**Computed defect formation energy and maximum gap near the Fermi level for point defects in crystals that contain gallium**

Calculated values of the defect formation energy and maximum gap near the Fermi level for 8 point defects in crystals that contain gallium are summarized below. The calculations used PBE as implemented in VASP 6.6.1.

| crystal | crystal structure | defect | defect formation energy (eV) | max. gap near the Fermi level (eV) |
|---|---|---|---|---|
| Al2Ga5As6P | R3m | As vacancy (site 1 of 6), cell of 41 atoms | 3.1 | 0.23 |
| Al2Ga2AsP3 | Pmm2 | Al-on-P antisite (site 1 of 2), cell of 32 atoms | 3.5 | 0.32 |
| AlGaInP3 | Imm2 | Al interstitial, cell of 31 atoms | 3.3 | 1.13 |
| GaInO3 | P6_3/mmc | In-on-Ga antisite, cell of 30 atoms | 1.1 | 1.35 |
| GaAlP2 | R3m | Al-on-Ga antisite, cell of 28 atoms | −0.4 | 1.64 |
| Al2GaInN4 | I-4 | Ga-on-In antisite, cell of 32 atoms | −1.1 | 1.98 |
| YAl3Ga2N6 | Cm | Ga-on-Al antisite (site 1 of 3), cell of 36 atoms | 1.9 | 2.29 |
| ScGaN2 | Cm | Sc-on-Ga antisite, +1% biaxial strain in the (11-20) plane, cell of 32 atoms | −2.7 | 2.36 |

Among these crystals, the Al-on-P antisite in Al2Ga2AsP3 has the highest defect formation energy, 3.5 eV, and the Sc-on-Ga antisite in ScGaN2 the lowest, −2.7 eV. A higher defect formation energy is mostly accompanied by a smaller maximum gap near the Fermi level in this set, though not in every case. The Ga-on-Al antisite in YAl3Ga2N6 runs against this trend. Its defect formation energy is higher than that of the Al-on-Ga antisite in GaAlP2 (1.9 eV against −0.4 eV), yet its maximum gap near the Fermi level is larger (2.29 eV against 1.64 eV). A mean defect formation energy of −0.6 eV is found for the 3 crystals that contain nitrogen, compared with 2.1 eV for the rest. All defects considered here are neutral. Their energies refer to atoms exchanged with the pure elements.